The table below lists 14 crystals of space group I4/mcm with their elastic constant C12, elastic constant C13 and Poisson's ratio. All of these values come from PET-MAD-S 1.6 calculations run in UPET.

\begin{tabular}{lrrr}
\hline
crystal & C12 (GPa) & C13 (GPa) & Poisson's ratio \\
\hline
V4MoSi3 & 97.92 & 89.1 & 0.25 \\
KHCl2 & 17.40 & 9.5 & 0.26 \\
Al5Pt & 61.59 & 70.8 & 0.28 \\
Al5Pd & 55.31 & 62.8 & 0.28 \\
RuGe2 & 81.04 & 90.0 & 0.29 \\
RuSn2 & 68.93 & 78.3 & 0.30 \\
Th2Al & 50.13 & 38.3 & 0.31 \\
Al5Cu & 51.64 & 67.7 & 0.32 \\
Th2Sn & 48.99 & 50.7 & 0.32 \\
Th2Zn & 59.76 & 46.4 & 0.32 \\
KClF4 & 14.67 & 20.4 & 0.33 \\
Th2Ag & 61.74 & 47.1 & 0.35 \\
Ga2Pd & 105.58 & 76.8 & 0.39 \\
Hf2Rh & 131.80 & 83.9 & 0.40 \\
\hline
\end{tabular}

As a rough pattern, crystals with a higher elastic constant C13 also tend to have a higher elastic constant C12, though not every pair follows it. One pair that breaks the pattern is Al5Cu and Th2Ag. The elastic constant C13 of Al5Cu is 67.7 GPa and that of Th2Ag is 47.1 GPa, yet the elastic constant C12 of Al5Cu, 51.64 GPa, is lower than the 61.74 GPa of Th2Ag. If you scan the elastic constant C12 column, the top value belongs to Hf2Rh with 131.80 GPa and the bottom value to KClF4 with 14.67 GPa.